Calculated values of elastic constant C33, elastic constant C13, elastic constant C44 and formation energy are given below for 9 crystals of space group R-3m. All were obtained with SevenNet-l3i5+D3(BJ) using SevenNet 0.13.0.

```
crystal,C33 (GPa),C13 (GPa),C44 (GPa),formation energy (eV/atom)
SrZn3O4,234.9,97.0,50.1,-1.6262
Ba3Ta2O8,176.2,61.2,20.4,-3.0134
YAgF4,84.7,48.5,13.9,-3.0821
Sb2S3,55.0,38.2,32.5,-0.3572
Sb2Se3,57.0,37.2,31.3,-0.2855
Sb2Te3,49.7,31.8,26.0,-0.1431
Sr2NF,86.3,29.6,31.7,-2.0163
MnBi2Te2Se2,46.7,28.5,24.6,-0.3349
Bi2Te3,45.2,28.4,24.6,-0.2500
```

Where the elastic constant C33 is higher, the formation energy is, as a rule, lower. This tendency is not followed by SrZn3O4 and YAgF4. Although SrZn3O4 has the higher elastic constant C33 (234.9 GPa against 84.7 GPa), its formation energy is higher (-1.6262 eV/atom against -3.0821 eV/atom).